Results for point defects in crystals that contain chlorine: distance to the site's neighbours, maximum gap near the Fermi level and change in volume per atom

This table gives calculated values, not measured ones: the distance to the site's neighbours, maximum gap near the Fermi level and change in volume per atom of 8 point defects in crystals that contain chlorine, obtained with LDA in CP2K 2026.2.

| crystal | crystal structure | defect | mean distance to neighbours (Å) | max. gap near the Fermi level (eV) | change in volume (%) |
|---|---|---|---|---|---|
| BiSCl | Pnma | 25% Sb | 3.0165 | 0.63 | 6.27 |
| Ag2BrCl | R-3m | Pb-doped, cell of 28 atoms | 2.9295 | 0.85 | 3.08 |
| Al2Se2BrCl | Pmm2 | 12.5% Sb, −1.2% biaxial strain in the (001) plane | 2.6622 | 0.56 | 1.83 |
| ZrPCl | P3m1 | S-doped, +0.8% biaxial strain in the (0001) plane, cell of 27 atoms | 2.5576 | 1.33 | -1.32 |
| Cs2NaScCl6 | Fm-3m | La-doped, cell of 40 atoms | 2.6772 | 3.98 | 4.30 |
| Cu3TeS3Cl | R3m | Br-doped, cell of 32 atoms | 2.5448 | 0.59 | 0.72 |
| SiPCl | Cc | Se-doped, cell of 30 atoms | 2.2721 | 0.27 | -3.55 |
| Al2PBrCl2 | P2/m | Zr-doped, cell of 24 atoms | 2.5188 | 1.27 | 1.66 |

- Where the distance to the site's neighbours is larger, the change in volume per atom is mostly larger too.
- Counter to this tendency, the change in volume per atom of S-doped ZrPCl (-1.32 %) is smaller than that of Zr-doped Al2PBrCl2 (1.66 %), even though the distance to the site's neighbours of S-doped ZrPCl is larger (2.5576 Å vs 2.5188 Å).
- For the 3 crystals that contain phosphorus, the mean distance to the site's neighbours comes to 2.4495 Å. The remaining crystals average 2.7660 Å.
- Of all entries, BiSCl with 25% Sb reaches the largest distance to the site's neighbours (3.0165 Å), while Se-doped SiPCl shows the smallest (2.2721 Å).